Computed with r2SCAN (VASP): electron affinity and ionisation energy for 10 films with (11-20) faces that contain oxygen. The crystal structures used here were relaxed with PBEsol first.

| crystal | crystal structure | film | electron affinity (eV) | ionisation energy (eV) |
|---|---|---|---|---|
| BeO(11-20) | wurtzite | 8.1 Å | 0.91 | 7.702 |
| Zn5Cd3Hg2O10(11-20) | – | 8 Å, Hg at the surface | 4.91 | 6.304 |
| ZnCdO2(11-20) | – | 8 Å, Cd at the surface | 4.82 | 5.920 |
| AlInO3(11-20) | R3m | 9.7 Å | 4.02 | 5.894 |
| LiInO2(11-20) | R-3m | 6.4 Å | 3.78 | 5.769 |
| Y2ScAlO6(11-20) | P-6m2 | 7.0 Å | 1.63 | 5.331 |
| Ag6TeO6(11-20) | R-3 | 10.3 Å | 4.65 | 5.185 |
| CoAgO2(11-20) | R-3m | 7.1 Å | 4.57 | 4.711 |
| LiVO2(11-20) | R-3m | 8.3 Å | 3.02 | 3.079 |
| NaMoO2(11-20) | R-3m | 5.7 Å | 1.83 | 1.944 |

The highest ionisation energy belongs to BeO(11-20) (7.702 eV) and the lowest to NaMoO2(11-20) (1.944 eV). In this set, the ionisation energy shows no clear trend with the electron affinity.